**Computed surface energy and density of states near the Fermi level for a set of films that contain nitrogen**

For each of the 13 films that contain nitrogen below, the surface energy and density of states near the Fermi level were calculated with PBE, using GPAW 26.7.0.

| crystal | crystal structure | film | surface energy (J/m²) | DOS within 0.2 eV of the Fermi level (states/eV per atom) |
|---|---|---|---|---|
| HfN(110) | rock salt | 11.3 Å | 2.64 | 0.5 |
| Ti4Al2CN(10-10) | P-3m1 | 10.5 Å | 2.55 | 0.7 |
| Zr2HfN3(100) | P2_1/m | 16.8 Å | 2.49 | 0.4 |
| TaWN2(11-20) | P-6m2 | 4.4 Å | 2.45 | 0.9 |
| HfNbN2(11-20) | P-6m2 | 6.1 Å | 2.30 | 0.5 |
| ZrNbN2(11-20) | P-6m2 | 6.1 Å | 2.27 | 0.6 |
| TiMoHN(11-20) | R3m | 7.4 Å | 2.27 | 0.6 |
| HfTiCN(110) | P4/mmm | 4.5 Å | 1.47 | 0.3 |
| Zr2CN(110) | P4/mmm | 9.3 Å | 1.40 | 0.2 |
| NbVN2(11-20) | P3m1 | 9.3 Å | 1.39 | 0.8 |
| Hf2TiCN2(001) | I4/mmm | 6.9 Å | 1.04 | 0.3 |
| ScCu2IN2(100) | I-4m2 | 6.1 Å | 0.58 | 0.5 |
| SrN2(100) | I4/mmm | 13.5 Å | 0.57 | 0.6 |

No clear trend links the surface energy to the density of states near the Fermi level among these crystals. In terms of density of states near the Fermi level, TaWN2(11-20) comes top with 0.9 states/eV per atom and Zr2CN(110) bottom with 0.2 states/eV per atom. Crystals that contain carbon, of which there are 4, have a mean density of states near the Fermi level of 0.4 states/eV per atom. The rest average 0.6 states/eV per atom.